**Single layers: minimum direct gap and effective hole mass**

This memo covers 6 single layers. For each, minimum direct gap and effective hole mass were calculated with GLLB-SC, using GPAW. Structures were not relaxed in these runs. They had been relaxed earlier with LDA.

```
crystal	minimum direct gap (eV)	hole mass (mₑ)
GaIn3Se3S	2.6	2.70
Ga4N3Cl3	4.6	2.41
TiPbBr6	2.4	1.21
Ba2GeSnTe4	0.7	0.33
Ba2GeSnSe4	0.8	0.26
SnSe	1.2	0.09
```

The trend is positive. Crystals whose minimum direct gap is larger usually show a larger effective hole mass. SnSe and Ba2GeSnTe4 go against this. SnSe has the larger minimum direct gap (1.2 eV against 0.7 eV), yet its effective hole mass is smaller: 0.09 mₑ against 0.33 mₑ. The minimum direct gap ranges from 0.7 eV for Ba2GeSnTe4 to 4.6 eV for Ga4N3Cl3.